**Crystals that contain lead: formation energy, elastic constant C13, elastic constant C12 and shear modulus**

PET-MAD-S 1.6 calculations in UPET gave the formation energy, elastic constant C13, elastic constant C12 and shear modulus listed here for 12 crystals that contain lead.

```
crystal      structure  formation energy (eV/atom)  C13 (GPa)  C12 (GPa)  shear modulus (GPa)
Lu6ZnPbC2       P4/mmm                       −0.60         43       43.1                66.18
Mg3Pb5SeS7         R3m                       −1.01         44       39.3                32.83
CaPbF4          P4/mmm                       −3.41         53       58.4                30.18
CdPbSe2           R-3m                       −0.67         43       44.2                23.74
CdPb3S4           R-3m                       −0.71         48       48.7                22.80
Cd2SnPb2Se5        R3m                       −0.62         42       43.1                21.84
CdSnPbSe3         P3m1                       −0.58         42       42.4                20.95
ZrAuPb2         P4/nmm                       −0.19         47       56.8                17.63
GeSn2Pb3          P3m1                        0.16         25       28.8                15.52
NaSiPb        P6_3/mmc                        0.14         19       48.1                10.67
Pb4P            I4/mmm                        0.12         20       22.2                 8.41
LiPbP         P4_2/mmc                       −0.19         28       22.5                 6.35
```

Elastic constant C13 and formation energy mostly run opposite: a higher elastic constant C13 usually comes with a lower formation energy. ZrAuPb2 and Cd2SnPb2Se5 are an exception. With 47 GPa against 42 GPa, ZrAuPb2 has the higher elastic constant C13, yet its formation energy of −0.19 eV/atom is higher than the −0.62 eV/atom of Cd2SnPb2Se5. Of all entries, GeSn2Pb3 has the highest formation energy (0.16 eV/atom) and CaPbF4 the lowest formation energy (−3.41 eV/atom).